This table contains minimum direct gap and electron affinity of 11 films with (11-20) faces. The values come from PBE calculations run in Quantum ESPRESSO.

\begin{tabular}{lrrrr}
\hline
crystal & crystal structure & film & minimum direct gap (eV) & electron affinity (eV) \\
\hline
KYF4(11-20) & R-3m & 8.1 Å & 6.4 & 1.3 \\
K2BrCl(11-20) & R-3m & 9.2 Å & 4.0 & 1.7 \\
Ca2NCl(11-20) & P-3m1 & 5.4 Å & 0.5 & 2.2 \\
YAlO3(11-20) & R-3c & 10.6 Å & 4.0 & 2.4 \\
ZnS(11-20) & P6\_3mc & 3.8 Å & 3.0 & 3.2 \\
AlN(11-20) & wurtzite & 4.7 Å & 2.0 & 3.3 \\
SiGe(11-20) & wurtzite & 11.9 Å, H-capped & 1.4 & 3.4 \\
SiSn(11-20) & P3m1 & 8.5 Å, H-capped & 1.1 & 3.7 \\
Ge2Sn(11-20) & P3m1 & 6.4 Å, H-capped & 1.1 & 3.8 \\
Cd2HgSeS2(11-20) & P3m1 & 6.4 Å & 1.3 & 4.4 \\
Ga2In2AsPN2(11-20) & – & 7 Å, P at the surface & 0.4 & 4.5 \\
\hline
\end{tabular}

- Minimum direct gap and electron affinity tend to move in opposite directions here. Crystals with a larger minimum direct gap mostly show a smaller electron affinity.
- SiGe(11-20) and Ca2NCl(11-20) do not follow this tendency. SiGe(11-20) has the larger minimum direct gap (1.4 eV against 0.5 eV), but its electron affinity is larger (3.4 eV against 2.2 eV).
- The largest electron affinity in the table belongs to Ga2In2AsPN2(11-20) (4.5 eV), the smallest to KYF4(11-20) (1.3 eV).